Consider the 8 crystals of space group P3m1 in the table below, whose Fermi velocity and density of states near the Fermi level have been obtained from LDA calculations run in GPAW 26.7.0. Before these calculations, the structures were relaxed with PBE, a different method. The mean atomic mass is simply obtained from the formula of each crystal, not from the calculations.

| crystal | mean atomic mass (u) | mean Fermi velocity (×10⁵ m/s) | DOS within 0.2 eV of the Fermi level (states/eV per atom) |
|---|---|---|---|
| NbAlN2 | 37.0 | 3.048 | 0.44 |
| NbVN2 | 43.0 | 2.640 | 0.57 |
| TiMoC | 51.9 | 2.017 | 0.67 |
| MnCoNi | 57.5 | 1.834 | 1.81 |
| MnCoPd | 73.4 | 2.018 | 1.65 |
| ZrTaN2 | 75.0 | 2.881 | 0.72 |
| CdGeBiN | 102.0 | 3.518 | 0.19 |
| MnCoPt | 103.0 | 2.301 | 1.52 |

Of all the crystals in the table, CdGeBiN has the highest Fermi velocity, 3.518 ×10⁵ m/s, and MnCoNi the lowest, 1.834 ×10⁵ m/s. There is a general tendency for the density of states near the Fermi level to be lower in crystals whose Fermi velocity is higher, even if not every pair follows it. A case that runs against it is MnCoPt, whose Fermi velocity of 2.301 ×10⁵ m/s exceeds the 2.017 ×10⁵ m/s of TiMoC, while its density of states near the Fermi level of 1.52 states/eV per atom is higher than the value for TiMoC, 0.67 states/eV per atom.